What follows are the calculated outward shift of the neighbours and maximum shift of a host atom of 14 point defects in crystals that contain titanium. The method was GFN1-xTB, and the program was tblite 0.8.0.

| crystal | crystal structure | defect | mean outward shift of neighbours (Å) | max. shift of a host atom (Å) |
|---|---|---|---|---|
| Ti4MoN5 | C2/m | Ti vacancy (site 1 of 2), cell of 29 atoms | 0.118 | 0.22 |
| Ti2CN | Amm2 | N vacancy (site 2 of 3), cell of 23 atoms | -0.012 | 0.03 |
| HfTi3N4 | P4/mmm | Hf vacancy, cell of 31 atoms | 0.059 | 0.10 |
| Ti | fcc | Ti vacancy, cell of 26 atoms | -0.003 | 0.01 |
| Ti3CN2 | P-3m1 | N-on-C antisite, cell of 24 atoms | -0.002 | 0.02 |
| TiC | R-3m | C vacancy, +3% biaxial strain in the (111) plane, cell of 31 atoms | 0.038 | 0.04 |
| ZrTi4N5 | R-3m | Zr vacancy, cell of 39 atoms | 0.088 | 0.10 |
| Ti5CN4 | C2/m | Ti vacancy (next to 6 N), cell of 29 atoms | 0.135 | 0.15 |
| Ti4CN3 | P4/mmm | C-on-N antisite (site 2 of 2), cell of 32 atoms | -0.003 | 0.03 |
| TiVC2 | P4/mmm | C vacancy (next to 4 Ti and 2 V), cell of 31 atoms | -0.004 | 0.02 |
| TiN | I4/mmm | N vacancy, +0.75% biaxial strain in the (001) plane, cell of 53 atoms | -0.084 | 0.09 |
| Ti4C3 | C2/m | C vacancy (5-fold site), +3% biaxial strain in the (10-10) plane, cell of 27 atoms | -0.071 | 0.60 |
| TiSe2 | – | Se-on-Ti antisite, sheet, cell of 36 atoms | 0.007 | 0.07 |
| TiSi4C5 | R3m | C vacancy (site 5 of 5), cell of 39 atoms | -0.062 | 0.15 |

The outward shift of the neighbours spans a range from -0.084 Å for the N vacancy in TiN to 0.135 Å for the Ti vacancy in Ti5CN4. Sorting the crystals by maximum shift of a host atom does not sort them by outward shift of the neighbours in any recognisable way.